Crystals of space group I-42m: band gap and formation energy

The table lists the band gap and formation energy of 19 crystals of space group I-42m, calculated with PBEsol in SIESTA. Mean atomic masses are obtained from the formulas, independently of any calculation. Whether every crystal listed here can be made is not determined by these calculations, and some are known only as calculated structures.

```
crystal        band gap (eV)  mean atomic mass (u)  formation energy (eV/atom)
LuScAl2O6              3.022                  37.0                      -3.336
NaHf2BiO6              2.249                  68.5                      -2.743
SrCaTi2O6              2.207                  31.9                      -3.402
Na2CdSnS4              1.929                  50.7                      -0.836
CdAg2SiS4              1.111                  60.6                      -0.475
InCd2CuS4              0.422                  66.4                      -0.594
CdAu2SiS4              0.303                  82.8                      -0.296
Na2CdSnTe4             0.190                  98.4                      -0.509
Pt4TeS3                0.153                 125.5                      -0.204
Ga2CdPbAs4             0.000                  94.8                      -0.100
CdAu2SnTe4             0.000                 141.9                       0.058
Mn4CoNiCu2Sb4          0.000                  79.3                       0.052
In2CdGeBi4             0.000                 156.3                       0.140
Ag3AsSe4               0.000                  89.3                       0.025
Zn2Al2Pd5Pt7           0.000                 130.1                      -0.515
ZrHfNb2O8              0.000                  48.6                      -3.075
Cu2SnO4                0.000                  44.3                      -0.742
Cu3AsSe4               0.000                  72.7                      -0.029
Au3AsSe4               0.000                 122.7                       0.206
```

The formation energy ranges from -3.402 eV/atom for SrCaTi2O6 to 0.206 eV/atom for Au3AsSe4. Crystals with a higher formation energy mostly have a higher mean atomic mass as well.

Mn4CoNiCu2Sb4 and Zn2Al2Pd5Pt7 run against this tendency. Mn4CoNiCu2Sb4 has the higher formation energy, 0.052 eV/atom against -0.515 eV/atom, but its mean atomic mass, 79.3 u, is lower than the 130.1 u of Zn2Al2Pd5Pt7. For the 5 crystals that contain oxygen, the formation energy averages -2.660 eV/atom, compared with -0.220 eV/atom for all others. The values Cu3AsSe4 -0.029 eV/atom, Ag3AsSe4 0.025 eV/atom, Au3AsSe4 0.206 eV/atom show the formation energy rising at every step down the group.